Crystals that contain oxygen compared by volume per atom, Poisson's ratio and electron–phonon coupling constant

For 12 crystals that contain oxygen, the following table gives the volume per atom, Poisson's ratio and electron–phonon coupling constant as calculated with PBEsol in the unnamed code.

```
crystal,structure,volume per atom (Å³),Poisson's ratio,electron–phonon coupling λ
IrRuO4,P-42_1m,10.389,0.3432,0.22
IrRuO4,Cmmm,10.393,0.3412,0.19
Ba3MgO,Pm-3m,33.226,0.3096,0.69
La3ZrO,Pm-3m,25.037,0.2962,0.65
Ba2HfTaO6,Fm-3m,13.910,0.2780,0.20
La3ScO,Pm-3m,25.535,0.2705,0.44
Sc6In2O,Fm-3m,19.444,0.2626,0.33
Hf2CO,P-3m1,11.946,0.2554,0.50
KSrTi2O6,P4/mmm,11.877,0.2486,0.23
Lu3MgO,Pm-3m,20.057,0.2187,0.31
Zr4C3O,Cmmm,12.510,0.2154,0.37
Hf4C3O,Cmmm,12.076,0.2080,0.36
```

The electron–phonon coupling constant ranges from 0.19 for IrRuO4 (Cmmm) up to 0.69 for Ba3MgO. As a rule of thumb, the volume per atom tends to be larger where the electron–phonon coupling constant is larger. There are exceptions. Not every crystal fits, though. Hf2CO has a larger electron–phonon coupling constant than Lu3MgO (0.50 against 0.31), yet a smaller volume per atom (11.946 Å³ against 20.057 Å³).